Table of minimum direct gaps for crystals of space group P-3m1

Here are 11 crystals of space group P-3m1. The columns show minimum direct gaps. These are calculated values. The method is PBE0@PBE, and the program is GPAW. The geometries were not relaxed in this step. They had been relaxed with rev-vdW-DF2 before. The mean atomic mass comes straight from the chemical formula. It is not part of the calculations.

```
crystal    mean atomic mass (u)  minimum direct gap (eV)
MgB2H8                     4.91                    6.870
MgIn2H8                   23.82                    5.300
CdGe2I6                  113.23                    3.411
HfSeS                     96.51                    3.170
ZrSeS                     67.42                    2.959
Ga2Cd2O5                  49.36                    2.788
SnSeS                     76.58                    2.440
MoTeSe                   100.84                    2.433
Y2Ge2Te5                 106.79                    1.921
Ge2As2Te5                103.68                    1.159
GeBi4Te7                 150.15                    1.129
```

There is an inverse trend here. Where the minimum direct gap is larger, the mean atomic mass is mostly lower. An exception is CdGe2I6 compared with SnSeS. Its minimum direct gap is larger: 3.411 eV versus 2.440 eV. Its mean atomic mass is higher: 113.23 u versus 76.58 u. Among these crystals, MgB2H8 has the largest minimum direct gap. GeBi4Te7 has the smallest one.